## Computed refractive index at 193 nm, extinction coefficient at 193 nm and lattice parameter b for crystals of space group Amm2

The table lists the refractive index at 193 nm, extinction coefficient at 193 nm and lattice parameter b of 16 crystals of space group Amm2, calculated with r2SCAN in VASP.

| crystal | refractive index at 193 nm | extinction coefficient at 193 nm | b (Å) |
|---|---|---|---|
| In12FeOs3 | 1.0 | 2.5 | 9.8599 |
| Zr2TiNbN2 | 1.8 | 2.2 | 7.6720 |
| Zr2TiMoN2 | 1.8 | 2.2 | 7.6456 |
| Zr2TiTaN2 | 1.9 | 2.1 | 7.7042 |
| AlAgSe2 | 2.2 | 1.9 | 8.1188 |
| Zn2Cu4GeSnSe8 | 2.4 | 1.9 | 7.9699 |
| Zn2Cu4SiGeSe8 | 2.4 | 1.7 | 7.8492 |
| Ag2HgSnSe2S2 | 2.1 | 1.6 | 8.3230 |
| AlAgS2 | 2.5 | 1.5 | 7.6494 |
| Mg4GaInAg2S8 | 2.7 | 1.3 | 8.1452 |
| Ba3SnO4 | 2.1 | 0.9 | 7.9597 |
| Ba3PbO4 | 1.7 | 0.9 | 7.8993 |
| Ba3CdO4 | 2.1 | 0.8 | 7.8571 |
| VTlF8 | 1.5 | 0.8 | 6.2128 |
| TlSbF8 | 1.5 | 0.5 | 6.4506 |
| Li8GeSnO8 | 1.9 | 0.3 | 7.9439 |

In12FeOs3 shows the highest extinction coefficient at 193 nm in the table, 2.5, while Li8GeSnO8 shows the lowest, 0.3. For these crystals, the extinction coefficient at 193 nm and the lattice parameter b appear unrelated. A mean extinction coefficient at 193 nm of 0.7 is found for the 4 crystals that contain oxygen, against 1.7 for the remaining ones.